Calculations with PET-OMAD-S in UPET gave the maximum zone-centre phonon frequency without LO shift and density shown below for 18 crystals that contain tantalum. The mean atomic mass is given for reference. It comes from the formula, not from the calculations.

| crystal | structure | max. phonon at Γ, no LO shift (cm⁻¹) | mean atomic mass (u) | density (g/cm³) |
|---|---|---|---|---|
| TaTe4 | P4/mcc | 181.6 | 138 | 7.960 |
| Ta5Nb | Pmm2 | 185.4 | 166 | 15.380 |
| TiTaGe2 | Pmmm | 246.1 | 94 | 9.789 |
| TaPt2Si | Pmc2_1 | 344.4 | 150 | 16.220 |
| Zr2TiTaSi4 | Pmmm | 369.3 | 65 | 6.728 |
| TaC | WC type | 479.9 | 96 | 14.155 |
| Ta2Nb2VN5 | Imm2 | 631.0 | 67 | 10.932 |
| TaGaGeC | R3m | 635.1 | 84 | 8.287 |
| TaMoN | R3m | 661.5 | 97 | 12.998 |
| ZrTa2C3 | P-3m1 | 676.6 | 82 | 11.832 |
| Ta2RuCN2 | Pm | 711.9 | 84 | 12.390 |
| Ta3VC4 | P2_1/m | 728.5 | 80 | 12.764 |
| Ta5C6 | P6_3/mcm | 750.3 | 89 | 12.662 |
| TaV3C4 | Pm-3m | 769.9 | 48 | 8.421 |
| TaSbO5 | Pm | 860.6 | 55 | 6.575 |
| Li2TaPO6 | P4/m | 949.8 | 32 | 5.631 |
| Ta3VO10 | Amm2 | 1009.2 | 54 | 5.481 |
| Ta3B3N8 | P-6 | 1054.1 | 49 | 7.392 |

Ta3B3N8 has the highest maximum zone-centre phonon frequency without LO shift in the table, 1054.1 cm⁻¹, and TaTe4 the lowest, 181.6 cm⁻¹. The maximum zone-centre phonon frequency without LO shift and the mean atomic mass tend to move in opposite directions. Where the maximum zone-centre phonon frequency without LO shift is higher, the mean atomic mass is mostly lower. Compare Ta5C6 and Zr2TiTaSi4. The maximum zone-centre phonon frequency without LO shift is 750.3 cm⁻¹ for Ta5C6 and 369.3 cm⁻¹ for Zr2TiTaSi4, and the mean atomic mass is 89 u for Ta5C6 and 65 u for Zr2TiTaSi4. The crystal with the higher maximum zone-centre phonon frequency without LO shift thus has the higher mean atomic mass, against the tendency. For the 3 crystals that contain oxygen, the mean maximum zone-centre phonon frequency without LO shift is 939.9 cm⁻¹, compared with 561.7 cm⁻¹ for the others. Whether all listed crystals can be made is not established by these calculations. Some are known only on paper.